Net spin moments per atom of crystals of the Cu3Au type

The rows hold 8 crystals of the Cu3Au type. Their net spin moments per atom are calculated values, obtained with PBEsol+SOC in VASP 6.6.1. Before these calculations, each structure was relaxed with r2SCAN. Mean atomic mass comes from the formula alone, not from the calculations.

| crystal | mean atomic mass (u) | net moment per atom (μB) |
|---|---|---|
| CoPt3 | 161 | 0.69 |
| VAu3 | 160 | 0.84 |
| GaNi3 | 61 | 0.18 |
| TiCu3 | 60 | 0.25 |
| Mn3Ge | 59 | 1.78 |
| CoNi3 | 59 | 0.90 |
| FeNi3 | 58 | 1.18 |
| MnNi3 | 58 | 1.18 |

Mn3Ge has the largest net spin moment per atom in the table, 1.78 μB. GaNi3 has the smallest net spin moment per atom, 0.18 μB. Crystals with a larger net spin moment per atom tend to have a lower mean atomic mass. One exception is CoPt3. Its net spin moment per atom is larger than that of GaNi3, 0.69 μB against 0.18 μB. Yet its mean atomic mass is higher, 161 u against 61 u. VAu3 and TiCu3 likewise go against the tendency. With 0.84 μB, VAu3 has the larger net spin moment per atom of the two. TiCu3 has 0.25 μB. Yet the mean atomic mass of VAu3, 160 u, is higher than that of TiCu3, 60 u.